Table of mean nearest-neighbour distance, formation energy and density for crystals that contain palladium

For 14 crystals that contain palladium, the mean nearest-neighbour distance, formation energy and density were calculated with SevenNet-0 in SevenNet and collected in the table below. The column of mean atomic mass was derived from the chemical formula alone and was not calculated.

```
crystal      structure  mean nearest-neighbour distance (Å)  formation energy (eV/atom)  mean atomic mass (u)  density (g/cm³)
PdS2              Pa-3                                2.252                       −0.20                  56.8            5.471
Sr2HgPdO4       P4/mmm                                2.173                       −1.52                  68.3            6.007
Al2NiPd         P2_1/m                                2.470                       −0.77                  54.8            6.735
MgPd2Sn2        P4/nmm                                2.755                       −0.38                  94.9            7.391
LaPd2Ge2        I4/mmm                                2.710                       −0.88                  99.4            8.309
NiPdGe2         P2_1/c                                2.434                       −0.35                  77.6            8.514
PdPtS2           P-3m1                                2.526                       −0.18                  91.4            9.080
LiAuPdO2          Imm2                                2.056                       −0.63                  68.5            9.115
NiPdAs           P-62m                                2.511                       −0.20                  80.0            9.418
Pd3Ge           I4/mcm                                2.575                       −0.43                  98.0           10.563
MnFe4Pd2Pt        Pmmm                                2.548                       −0.08                  85.8           10.959
PdRu         CsCl type                                2.666                        0.47                 103.7           11.805
PdWGe            P-62m                                2.494                       −0.03                 121.0           13.196
Fe2Ni2PdPt3       Pmm2                                2.588                       −0.09                 115.1           14.078
```

Where the density was higher, the formation energy was mostly higher too. An example that did not follow was LiAuPdO2 against PdS2. The density was 9.115 g/cm³ for LiAuPdO2 and 5.471 g/cm³ for PdS2, yet the formation energy of LiAuPdO2 (−0.63 eV/atom) was lower than that of PdS2 (−0.20 eV/atom).